**Work function and density of states near the Fermi level for a set of films with (001) faces**

Calculations with r2SCAN+SOC, carried out in the unnamed plane-wave code, yielded the work function and density of states near the Fermi level of the 12 films with (001) faces shown in the table. The structures used had been relaxed beforehand with r2SCAN.

```
crystal        crystal structure    film  work function (eV)  DOS within 0.2 eV of the Fermi level (states/eV per atom)
ThRu2B2(001)                Fddd   7.5 Å               3.122                                                        0.6
Nb4O5(001)              P4_2/nmc   9.6 Å               4.185                                                        0.3
NbPt8(001)                I4/mmm   3.9 Å               5.514                                                        0.8
ThPd(001)                   Pnma   5.8 Å               2.964                                                        1.4
Y5AuTe4(001)                I4/m   9.1 Å               3.138                                                        0.6
V4W3(001)                 I4/mmm  10.6 Å               4.198                                                        1.1
BaPt4Si4(001)               I4/m   9.2 Å               4.069                                                        0.3
V4Pd5(001)                I4/mmm   5.5 Å               4.416                                                        1.1
AuSnSb(001)                P2_13  10.0 Å               4.454                                                        0.3
Hf3CN2(001)                 Immm  19.3 Å               2.749                                                        0.3
CuPSe(001)                  Pnma   8.0 Å               5.179                                                        0.6
PaC2(001)                 I4/mmm   6.1 Å               4.008                                                        1.3
```

The largest work function in the table is found for NbPt8(001) (5.514 eV), the smallest for Hf3CN2(001) (2.749 eV). The density of states near the Fermi level shows no clear dependence on the work function among these crystals. Nb4O5(001) and V4W3(001) have nearly the same work function (4.185 eV and 4.198 eV), but clearly different values of density of states near the Fermi level (0.3 states/eV per atom and 1.1 states/eV per atom).